# Crystals that contain titanium: density and volume per atom

UPET calculations at the PET-OMat-S level were carried out for 9 crystals that contain titanium, and the resulting density and volume per atom are tabulated below. Mean atomic masses are obtained from the formulas alone and were not calculated.

| crystal | structure | mean atomic mass (u) | density (g/cm³) | volume per atom (Å³) |
|---|---|---|---|---|
| HfTi2O6 | C2 | 41.14 | 3.184 | 21.452 |
| Cs2TiPCl | P-6m2 | 76.02 | 3.319 | 38.038 |
| TiTaAl10 | P312 | 41.55 | 4.241 | 16.268 |
| TiSn3Se4S4 | C2/m | 70.68 | 4.661 | 25.178 |
| SrTiO3 | Imma | 36.70 | 4.979 | 12.240 |
| Ti4Ni4PtSi2Ge | Pm | 62.51 | 7.491 | 13.857 |
| HfTi3N4 | C2/m | 47.26 | 7.695 | 10.200 |
| TiInNi2 | Heusler | 70.02 | 8.122 | 14.315 |
| ZrHf3Ti2N6 | C2/m | 67.21 | 10.018 | 11.139 |

The volume per atom ranges from 10.200 Å³ for HfTi3N4 to 38.038 Å³ for Cs2TiPCl. Where the density is higher, the volume per atom is, as a rule, smaller. This tendency is not followed by TiInNi2 and SrTiO3. Although TiInNi2 has the higher density (8.122 g/cm³ against 4.979 g/cm³), its volume per atom is larger (14.315 Å³ against 12.240 Å³). The higher density of TiInNi2 compared with SrTiO3, despite the larger volume per atom of TiInNi2, results from the greater mean atomic mass of TiInNi2, 70.02 u against 36.70 u. Density being the mean atomic mass over the volume per atom, this difference in mass accounts for the result. It cannot be concluded from calculations of this kind that all of these crystals can be made. Some exist only on paper.